This table holds band gap and mean nearest-neighbour distance for 13 crystals that contain oxygen, each obtained from PBE calculations run in Quantum ESPRESSO.

| crystal | structure | band gap (eV) | mean nearest-neighbour distance (Å) |
|---|---|---|---|
| LaTaO4 | Cmc2_1 | 3.447 | 2.04 |
| ZrTi3O8 | P3m1 | 3.417 | 1.83 |
| HfSiO4 | I4_1md | 3.276 | 1.82 |
| BaSrZr2O6 | Amm2 | 3.248 | 2.22 |
| BaSrZr2O6 | Cmmm | 3.183 | 2.24 |
| LuAl2BiO6 | Fm-3m | 2.404 | 2.02 |
| MnAl2O4 | spinel | 2.293 | 1.96 |
| ZnCuO2 | F-43m | 0.000 | 1.97 |
| CrWO6 | P4/mmm | 0.000 | 1.85 |
| SrCu3Ru4O12 | Im-3 | 0.000 | 1.99 |
| CaCuSO | Cmcm | 0.000 | 2.19 |
| Li4NbO4 | I4/m | 0.000 | 1.94 |
| RuWO5 | Amm2 | 0.000 | 1.90 |

Band gap and mean nearest-neighbour distance look unrelated across these entries.